This table holds calculated work function and mean nearest-neighbour distance for 8 films with (110) faces. The method was PBE, and the program was GPAW 26.7.0.

```
crystal       crystal structure    film  work function (eV)  mean nearest-neighbour distance (Å)
Li3Hg(110)                Fm-3m   4.6 Å                3.08                                 2.85
SrCa(110)                P4/mmm  11.5 Å                2.53                                 3.98
Al3Co(110)               P4/mmm   5.8 Å                4.45                                 2.53
BeCo(110)             CsCl type   5.5 Å                5.00                                 2.23
TiFe2Mo(110)             P4/mmm   8.3 Å                4.42                                 2.50
Ti2AlGa(110)               Pmmm   9.3 Å                4.28                                 2.78
LiGe(110)                I4_1/a   3.5 Å                3.50                                 2.62
NbC(110)            zinc blende   6.8 Å                3.92                                 2.03
```

At the ends of the mean nearest-neighbour distance range stand NbC(110), with 2.03 Å, and SrCa(110), with 3.98 Å. As a rule, though not in every case, the crystals with a larger mean nearest-neighbour distance have a smaller work function. An exception is Al3Co(110). Its mean nearest-neighbour distance, 2.53 Å, is larger than that of NbC(110), 2.03 Å, but its work function, 4.45 eV, is larger than the 3.92 eV of NbC(110).